Calculated effective electron mass, effective hole mass and mean nearest-neighbour distance for crystals that contain magnesium

The table lists 15 crystals that contain magnesium with their effective electron mass, effective hole mass and mean nearest-neighbour distance. We calculated these values with PBEsol, using VASP 6.6.1.

```
crystal             electron mass (mₑ)  hole mass (mₑ)  mean nearest-neighbour distance (Å)
Mg2Pb2SeS3 (P3m1)                 0.63             1.1                               2.5944
KLuMgH6 (P3m1)                    0.46             0.3                               2.0093
Mg2SnO3 (P-3m1)                   0.44             1.0                               2.1902
Mg5PbTeSe4S (Cm)                  0.44             1.0                               2.5873
MgZrO3 (Cmcm)                     0.41             1.0                               2.0620
Mg4SnSe3S2 (R-3m)                 0.31             0.7                               2.6979
MgZnO2 (I-42d)                    0.27             1.0                               1.9715
CaMg2CdS4 (Cm)                    0.25             1.6                               2.4825
Mg3Zn4O7 (R3m)                    0.23             0.8                               1.9716
Mg8Se3S5 (P3m1)                   0.23             0.7                               2.4665
MgZn2O3 (P6_3mc)                  0.21             0.7                               1.9733
MgPb2TeSe2 (P-3m1)                0.20             0.2                               2.9605
Mg2Zn3SeS4 (R3m)                  0.18             0.4                               2.3621
Mg3Zn2Se2S3 (R3m)                 0.16             0.4                               2.3955
Mg2BeCd2HgTe6 (Pm)                0.11             0.2                               2.6720
```

The mean nearest-neighbour distance and the effective hole mass show no clear relation in this table. KLuMgH6 and MgZnO2 nearly match in mean nearest-neighbour distance (2.0093 Å against 1.9715 Å). In effective hole mass they differ clearly (0.3 mₑ against 1.0 mₑ). Some of these crystals exist only on paper. The calculations do not show which of them can be made.